For 14 crystals that contain hafnium, the band gaps were calculated with r2SCAN+rVV10, using VASP 6.6.1. The results are given in the following table. Before these calculations, the structures were relaxed with PBEsol, which is not the method used here. The mean atomic mass in the table is not a result of the calculations. It follows directly from the chemical formula.

| crystal | structure | band gap (eV) | mean atomic mass (u) |
|---|---|---|---|
| Hf2SiSnO8 | P-1 | 3.62 | 52.65 |
| HfSnO4 | Pmmm | 2.71 | 60.20 |
| HfTiSi2O8 | Imm2 | 2.29 | 34.21 |
| Hf2SiGeO8 | Immm | 2.25 | 48.81 |
| HfGe3O8 | P2/m | 2.19 | 43.70 |
| Mg2HfTiO6 | Fm-3m | 1.84 | 37.10 |
| HfSnO4 | P4/mmm | 1.40 | 60.20 |
| HfSnTe4 | I-4 | 0.29 | 134.60 |
| Hf2TiNbO8 | P-42m | 0.19 | 52.15 |
| Zr2HfNb2N5 | R3m | 0.00 | 61.68 |
| HfTiN | Cmmm | 0.00 | 80.12 |
| Zr4HfN5 | Immm | 0.00 | 61.34 |
| ZrHfN2 | C2/m | 0.00 | 74.43 |
| HfRu2N3 | P-3m1 | 0.00 | 70.44 |

As a tendency, the crystals whose mean atomic mass is higher show a smaller band gap. Compared with Mg2HfTiO6, Hf2SiSnO8 has a higher mean atomic mass, 52.65 u against 37.10 u. Its band gap, however, is larger: 3.62 eV against 1.84 eV.

The mean atomic mass of HfSnO4 (Pmmm) is 60.20 u and that of Zr4HfN5 is 61.34 u, almost equal. Their band gap, however, differs clearly: 2.71 eV against 0.00 eV. Of the crystals listed, 8 contain oxygen. Their mean band gap is 2.06 eV, while that of the others is 0.05 eV. Whether each of these crystals can actually be prepared is not established by such calculations. Some are known only as computed structures.